Minimum optical phonon frequency, maximum zone-centre phonon frequency without LO shift, formation energy and density of selected crystals that contain antimony

Here are minimum optical phonon frequency, maximum zone-centre phonon frequency without LO shift, formation energy and density of 15 crystals that contain antimony. Every number comes from a PET-MAD-S 1.6 calculation in UPET.

| crystal | structure | min. optical phonon at Γ (cm⁻¹) | max. phonon at Γ, no LO shift (cm⁻¹) | formation energy (eV/atom) | density (g/cm³) |
|---|---|---|---|---|---|
| Li3Sb | P4/mmm | 204.83 | 352 | −0.523 | 3.11 |
| B4SbAsP2 | Pmm2 | 134.80 | 746 | −0.109 | 4.61 |
| AlBSbP | P3m1 | 99.34 | 657 | −0.152 | 4.05 |
| NaPdPtSb | P3m1 | 95.13 | 224 | −0.206 | 9.00 |
| Ga3SbAsP | Cm | 71.61 | 345 | −0.366 | 5.10 |
| PdPtSbAs | P3m1 | 64.82 | 185 | −0.360 | 10.71 |
| Ga2SbP | R3m | 61.14 | 344 | −0.292 | 4.97 |
| Ga2InSb2As | Cm | 52.15 | 243 | −0.267 | 5.54 |
| AuSb2 | Pa-3 | 39.83 | 152 | −0.053 | 9.49 |
| GaIn5Sb6 | Cm | 37.15 | 195 | −0.232 | 5.61 |
| AlIn2SbN2 | P3m1 | 32.69 | 740 | −0.418 | 6.08 |
| In2AuSn2Sb | R3m | 32.13 | 135 | −0.024 | 7.92 |
| GeSb2Te2Se2 | R3m | −31.95 | 176 | 0.030 | 6.35 |
| Na3BiSbCl9 | P3m1 | −54.70 | 311 | −1.420 | 2.51 |
| CsRbTlSbCl6 | F-43m | −57.97 | 262 | −1.574 | 3.53 |

There is an inverse tendency between maximum zone-centre phonon frequency without LO shift and density. Where the maximum zone-centre phonon frequency without LO shift is higher, the density is mostly lower. AlIn2SbN2 and CsRbTlSbCl6 do not fit the tendency. The maximum zone-centre phonon frequency without LO shift of AlIn2SbN2 is higher (740 cm⁻¹ against 262 cm⁻¹), while its density is higher (6.08 g/cm³ against 3.53 g/cm³). Density ranges from 2.51 g/cm³ for Na3BiSbCl9 to 10.71 g/cm³ for PdPtSbAs.

A negative phonon frequency here is the usual way of writing an imaginary one. It indicates that the structure is not stable in this form.